**Crystals that contain sulfur: effective electron mass, band gap and effective hole mass**

For 20 crystals that contain sulfur, the table reports the effective electron mass, band gap and effective hole mass, computed at the revPBE level in GPAW. All calculations start from structures previously relaxed with PBE. Measured band gaps are usually larger than those obtained with revPBE.

```
crystal     structure  electron mass (mₑ)  band gap (eV)  hole mass (mₑ)
CsLiSO           P3m1               0.681          1.052           5.705
NaCrSeS           R3m               0.457          0.993           2.643
Cd2SO4           P2/c               0.361          1.804           0.597
CdPbSeS          P3m1               0.288          1.174           0.899
ZnGa4HgS8          C2               0.223          1.725           0.499
Zr3HfS8         P-4m2               0.197          0.839           0.401
CdS            P6_3mc               0.133          1.187           0.336
RbLiSO           P3m1               1.014          1.048           2.869
SiGeS4           P2_1               1.233          1.839           1.633
Mg3Zn2CdS6       P3m1               0.209          2.026           0.663
MgHgS2            R3m               0.117          0.801           0.302
Na6SbPS8          P-4               0.619          1.843           1.234
CdBi2S4         I-42d               0.231          1.046           0.703
Mg2Zn2SeS3       P3m1               0.196          1.843           0.446
NaLiSO           P3m1               0.617          0.441           1.258
Zn2Cd2SeS3       P3m1               0.132          1.202           0.345
KLiSO            P3m1               0.889          0.843           2.238
MgZnCd2S4         I-4               0.190          1.879           0.444
MgZn3SeS3          Pm               0.178          2.048           0.430
Mg2SO4           P2/c               0.471          1.337           0.589
```

- Within the table, the effective hole mass is largest for CsLiSO, at 5.705 mₑ, and smallest for MgHgS2, at 0.302 mₑ.
- Across the table, the effective electron mass mostly rises with the effective hole mass, though not in every case.
- CsLiSO and SiGeS4 run against the tendency: with an effective hole mass of 5.705 mₑ against 1.633 mₑ, CsLiSO has the larger effective hole mass, whereas its effective electron mass, 0.681 mₑ against 1.233 mₑ, is smaller.
- Averaged over the 4 crystals that contain lithium, the effective hole mass is 3.018 mₑ, while the remaining crystals average 0.760 mₑ.
- The series NaLiSO 1.258 mₑ, KLiSO 2.238 mₑ, RbLiSO 2.869 mₑ, CsLiSO 5.705 mₑ shows the effective hole mass increasing with each substitution further down the group.